This report covers 10 crystals that contain selenium. Their band gaps were obtained from LDA calculations carried out in GPAW and are given in the following table. All calculations start from structures that had previously been relaxed with r2SCAN+rVV10. The column for mean atomic mass requires no calculation, since it is determined by the formula.

| crystal | band gap (eV) | mean atomic mass (u) |
|---|---|---|
| NbMoSe3S (Pmm2) | 0.00 | 76.3 |
| W2Mo2Te5Se3 (P3m1) | 0.61 | 119.5 |
| W4Te7Se (Pm) | 0.79 | 142.3 |
| Sn4TeSe2S (Pm) | 0.48 | 99.1 |
| NbWMo2Se8 (P-6m2) | 0.00 | 91.7 |
| GeSnTeSe (Pmc2_1) | 0.26 | 99.5 |
| Ni2As2Se3S3 (R3) | 0.00 | 60.0 |
| ZrMoTeSe3 (P3m1) | 0.00 | 91.9 |
| NbWSe3S (Pmm2) | 0.00 | 91.0 |
| W2TeSe3 (P3m1) | 0.84 | 122.0 |

On the whole, mean atomic mass and band gap move in the same direction across the table, although individual crystals depart from this. The comparison of W4Te7Se with W2TeSe3 runs against this tendency. Although the mean atomic mass of W4Te7Se is higher, at 142.3 u compared with 122.0 u, its band gap of 0.79 eV is smaller than the 0.84 eV of W2TeSe3. A distinction can be drawn between the 6 crystals that contain tellurium, with a mean band gap of 0.50 eV, and the rest, with 0.00 eV.